Here are surface energy and density of states near the Fermi level for 12 films with (110) faces that contain platinum. Every value was calculated with PBE, using VASP.

| crystal | crystal structure | film | surface energy (J/m²) | DOS within 0.2 eV of the Fermi level (states/eV per atom) |
|---|---|---|---|---|
| Pt4Ru(110) | I4/mmm | 7.8 Å | 2.1 | 1.415 |
| Pt3Ir(110) | P4/mmm | 4.0 Å | 2.0 | 1.412 |
| MnFeCoPt(110) | P4mm | 6.1 Å | 1.9 | 0.635 |
| Pt(110) | fcc | 9.8 Å | 1.8 | 1.900 |
| NbAl3Pt2(110) | Pmc2_1 | 11.2 Å | 1.8 | 0.556 |
| CuPt(110) | P4/mmm | 5.9 Å | 1.7 | 1.011 |
| Al3CoNiPt(110) | C2/m | 14.6 Å | 1.6 | 0.513 |
| Cu2Pt(110) | Immm | 10.9 Å | 1.3 | 0.417 |
| Al2PtRh(110) | P4/mmm | 8.8 Å | 1.1 | 0.325 |
| ZrPtSi2(110) | Pmn2_1 | 10.0 Å | 1.1 | 0.469 |
| InAuPdPt(110) | Pmm2 | 7.1 Å | 0.8 | 0.345 |
| MgPtSb(110) | half-Heusler | 4.5 Å | 0.8 | 0.619 |

There is a tendency for surface energy and density of states near the Fermi level to rise together: where the surface energy is higher, the density of states near the Fermi level is usually higher too. Against the tendency, Cu2Pt(110) and MgPtSb(110) stand the other way round in density of states near the Fermi level: Cu2Pt(110) has the higher surface energy (1.3 J/m² vs. 0.8 J/m²), but a density of states near the Fermi level of 0.417 states/eV per atom, which is lower than 0.619 states/eV per atom. One more exception concerns Pt3Ir(110) and Pt(110). The surface energy is 2.0 J/m² for Pt3Ir(110) and 1.8 J/m² for Pt(110), so the surface energy of Pt3Ir(110) is higher. Even so, Pt3Ir(110) ends up with a density of states near the Fermi level of 1.412 states/eV per atom, which is lower than the 1.900 states/eV per atom of Pt(110). For the 3 entries that contain aluminium, the mean density of states near the Fermi level comes to 0.465 states/eV per atom. The remaining crystals average 0.914 states/eV per atom. Of all entries, Pt(110) shows the highest density of states near the Fermi level, 1.900 states/eV per atom, and Al2PtRh(110) the lowest, 0.325 states/eV per atom.